This table holds calculated ionisation energy and band gap for 18 films with (010) faces. The method was HSE06, run in the unnamed plane-wave code. The structures used here come from an earlier relaxation with PBE.

| crystal | crystal structure | film | ionisation energy (eV) | band gap (eV) |
|---|---|---|---|---|
| CoAuSe2C2(010) | Pc | 5.6 Å | 5.00 | 0.945 |
| Lu2YN3(010) | Immm | 9.6 Å | 3.65 | 1.126 |
| GaIn4As5(010) | Imm2 | 10.8 Å | 5.24 | 1.177 |
| GaIn3N4(010) | Cm | 8.7 Å | 5.93 | 1.391 |
| Ag4GeCS6(010) | Cm | 17.7 Å | 6.14 | 1.615 |
| SiGe(010) | Amm2 | 5.9 Å, H-capped | 5.08 | 2.096 |
| MgCd3O4(010) | Cm | 8.9 Å | 6.58 | 2.216 |
| YScInN3(010) | Imm2 | 4.7 Å | 4.26 | 2.245 |
| Mg3Zn4Cd2O9(010) | – | 15 Å, Cd at the surface | 6.03 | 2.269 |
| MgZn2O3(010) | Imm2 | 14.7 Å | 7.11 | 3.193 |
| Sc2TaNbO8(010) | Cmmm | 10.4 Å | 8.11 | 3.437 |
| Li2TiCoO4(010) | C2/m | 5.9 Å | 6.35 | 3.739 |
| Mg3Zn2O5(010) | Immm | 8.6 Å | 6.08 | 3.919 |
| Mg2ZnO3(010) | Immm | 8.6 Å | 5.94 | 3.937 |
| HfSnO4(010) | Cmmm | 6.9 Å | 8.77 | 4.226 |
| TiZnO3(010) | Pna2_1 | 10.2 Å | 7.73 | 4.242 |
| MgWO4(010) | P2/c | 17.3 Å | 8.10 | 4.869 |
| TiO2(010) | Pbca | 4.6 Å | 9.27 | 5.006 |

The ionisation energy tends to follow the band gap. It is mostly higher where the band gap is larger. Mg2ZnO3(010) and MgCd3O4(010) break the tendency. With 3.937 eV, the band gap of Mg2ZnO3(010) is larger than the 2.216 eV of MgCd3O4(010). Its ionisation energy, 5.94 eV, is lower than the 6.58 eV of MgCd3O4(010). The ionisation energy ranges from 3.65 eV for Lu2YN3(010) to 9.27 eV for TiO2(010).